### A table of densities for crystals of two elements

Using PBE in VASP 6.6.1, we obtained the densities of 11 crystals of two elements. The table shows them. The mean atomic mass comes from the chemical formula, not from the calculations.

<table>
<tr><th>crystal</th><th>structure</th><th>mean atomic mass (u)</th><th>density (g/cm³)</th></tr>
<tr><td>PtGe3</td><td>Cu3Au type</td><td>103.24</td><td>9.6</td></tr>
<tr><td>Pr4Hg</td><td>P-3m1</td><td>152.85</td><td>7.3</td></tr>
<tr><td>GaIn</td><td>P4/mmm</td><td>92.27</td><td>6.5</td></tr>
<tr><td>As2Se</td><td>cubic Laves</td><td>76.27</td><td>6.2</td></tr>
<tr><td>Zr4Ag</td><td>F-43m</td><td>94.55</td><td>5.8</td></tr>
<tr><td>InP</td><td>P-3m1</td><td>72.90</td><td>5.6</td></tr>
<tr><td>ZnSe</td><td>Cm</td><td>72.18</td><td>5.1</td></tr>
<tr><td>Ga3N4</td><td>P-43m</td><td>37.89</td><td>4.6</td></tr>
<tr><td>NaGa2</td><td>P6/mmm</td><td>54.15</td><td>4.2</td></tr>
<tr><td>ScSi</td><td>R-3m</td><td>36.52</td><td>3.1</td></tr>
<tr><td>B2P3</td><td>P-6m2</td><td>22.91</td><td>2.0</td></tr>
</table>

The mean atomic mass largely follows the density. Crystals with a higher density mostly show a higher mean atomic mass. Compare PtGe3 with Pr4Hg. The density of PtGe3 is higher, at 9.6 g/cm³ against 7.3 g/cm³. But its mean atomic mass is lower, at 103.24 u against 152.85 u. Pr4Hg is less dense than PtGe3 despite its heavier atoms. The reason is the room they take up: the volume per atom is 34.53 Å³, against 17.86 Å³ for PtGe3. The highest density in the table belongs to PtGe3 (9.6 g/cm³). The lowest density belongs to B2P3 (2.0 g/cm³).